The table below lists the work function and density of states near the Fermi level of 11 films with (001) faces. All values were calculated with PW91 in VASP 6.6.1. The calculations start from structures that were relaxed earlier with PBEsol.

| crystal | crystal structure | film | work function (eV) | DOS within 0.2 eV of the Fermi level (states/eV per atom) |
|---|---|---|---|---|
| AuPt3(001) | C2/c | 4.6 Å | 5.71 | 1.421 |
| MnAl2ReSn2(001) | P-4m2 | 18.3 Å | 4.59 | 0.412 |
| WGe2(001) | I4/mmm | 8.2 Å | 4.57 | 0.630 |
| WSi2(001) | I4/mmm | 7.8 Å | 4.55 | 0.571 |
| NiSi(001) | – | 8 Å, Ni at the surface | 4.44 | 0.436 |
| W(001) | bcc | 4.7 Å | 4.32 | 1.757 |
| NbIrSi(001) | Pnma | 10.9 Å | 4.32 | 0.698 |
| ZnBeHg2(001) | P2_1 | 6.3 Å | 4.25 | 0.467 |
| HfSi(001) | Pnma | 13.0 Å | 4.08 | 0.610 |
| TiNiSi2(001) | Pmmn | 4.8 Å | 3.93 | 0.575 |
| TiNi2Si3(001) | – | 8 Å, Ti at the surface | 3.78 | 0.783 |

For these crystals, the work function does not follow the density of states near the Fermi level in any clear way.